Debye temperature and density calculated for crystals that contain zinc

For 13 crystals that contain zinc, the Debye temperature and density were obtained from PBE calculations in VASP 6.6.1 and are collected in the following table.

```
crystal                   elastic Debye temperature (K)  density (g/cm³)
KZnF3 (cubic perovskite)                          403.8            3.800
Zn3HgS4 (P3m1)                                    273.6            5.009
Zn2CdHg3S6 (P3m1)                                 206.5            5.866
ZnIn4HgS8 (F-43m)                                 253.9            5.028
ZnAlAu (half-Heusler)                             168.7            8.559
Zn2SO (P-4m2)                                     366.2            4.659
Zn4TeSe3 (P-43m)                                  253.2            5.189
ZnCdHg2SeS3 (Pmm2)                                195.6            6.085
LiZnN (P-43m)                                     570.2            4.601
VZn3 (Cu3Au type)                                 410.9            7.310
Mg5ZnO6 (Cmmm)                                    799.2            4.041
Zn4TeSeO2 (P-42m)                                 265.9            5.616
Li4Zn4As3P (P-43m)                                397.8            4.371
```

Of all entries, ZnAlAu shows the highest density (8.559 g/cm³) and KZnF3 the lowest (3.800 g/cm³). Crystals with a higher Debye temperature tend to have a lower density. Contrary to this tendency, VZn3 has a higher Debye temperature than ZnIn4HgS8 (410.9 K against 253.9 K), while its density is higher (7.310 g/cm³ against 5.028 g/cm³). A similar Debye temperature does not imply a similar density, as shown by KZnF3 (403.8 K, 3.800 g/cm³) and VZn3 (410.9 K, 7.310 g/cm³).